Crystals that contain antimony compared by Debye temperature, shear modulus, density and bulk modulus

The following table gives Debye temperature, shear modulus, density and bulk modulus for each of 11 crystals that contain antimony, as calculated at the PET-OMAD-S level in UPET.

| crystal | structure | elastic Debye temperature (K) | shear modulus (GPa) | density (g/cm³) | bulk modulus (GPa) |
|---|---|---|---|---|---|
| Cs2AgSbCl6 | Fm-3m | 174 | 10 | 3.98 | 30 |
| GeSnSbCl | Amm2 | 214 | 21 | 5.99 | 54 |
| In3BSb2As2 | Amm2 | 217 | 22 | 5.80 | 54 |
| Al4GaIn5Sb8As2 | C2 | 226 | 23 | 5.14 | 47 |
| Al3Ga3InSb7 | Cm | 243 | 26 | 5.04 | 48 |
| Al2SbP | R3m | 337 | 30 | 3.51 | 64 |
| Al2GaSb2P | Cm | 303 | 31 | 4.30 | 59 |
| Al3Ga3Sb2P4 | Cm | 360 | 38 | 4.01 | 69 |
| Pt6BiSb | I4mm | 199 | 43 | 18.33 | 168 |
| Ca3SbN | Pm-3m | 435 | 54 | 3.84 | 60 |
| IrSbS | Pmn2_1 | 337 | 74 | 10.09 | 138 |

When the crystals are compared pairwise, the one with the higher Debye temperature mostly has the higher shear modulus too. Against this trend, Al3Ga3InSb7 has a higher Debye temperature than Pt6BiSb (243 K versus 199 K), and still the shear modulus of Al3Ga3InSb7 is lower: 26 GPa against 43 GPa.